# Table: outward shift of the neighbours and maximum shift of a host atom for gallium vacancies

The table lists 10 gallium vacancies. For each, the outward shift of the neighbours and maximum shift of a host atom come from PBE calculations run in Quantum ESPRESSO 7.5.

```
crystal     crystal structure                                                                defect  mean outward shift of neighbours (Å)  max. shift of a host atom (Å)
Sc4GaN5                  R-3m                                          Ga vacancy, cell of 39 atoms                                 0.106                           0.11
Al2GaInO6                  R3                                          Ga vacancy, cell of 39 atoms                                 0.167                           0.21
GaCuO2               P6_3/mmc  Ga vacancy, −1% biaxial strain in the (0001) plane, cell of 31 atoms                                 0.120                           0.14
GaIn2SbAs2               Imm2                                          Ga vacancy, cell of 29 atoms                                −0.349                           0.41
Ga3AlN4                 P-43m                                          Ga vacancy, cell of 31 atoms                                 0.191                           0.19
GaMo3                   Pm-3n                                          Ga vacancy, cell of 31 atoms                                −0.053                           0.05
ScGaN2                   Pmmn                                          Ga vacancy, cell of 31 atoms                                 0.118                           0.18
GaInN2                   P3m1                                          Ga vacancy, cell of 35 atoms                                 0.357                           0.37
Ti4GaBiC2               P-6m2                                          Ga vacancy, cell of 31 atoms                                 0.006                           0.08
Ga2InAs3                 Imm2                                          Ga vacancy, cell of 29 atoms                                −0.243                           0.30
```

In this table the outward shift of the neighbours and the maximum shift of a host atom show no clear relation.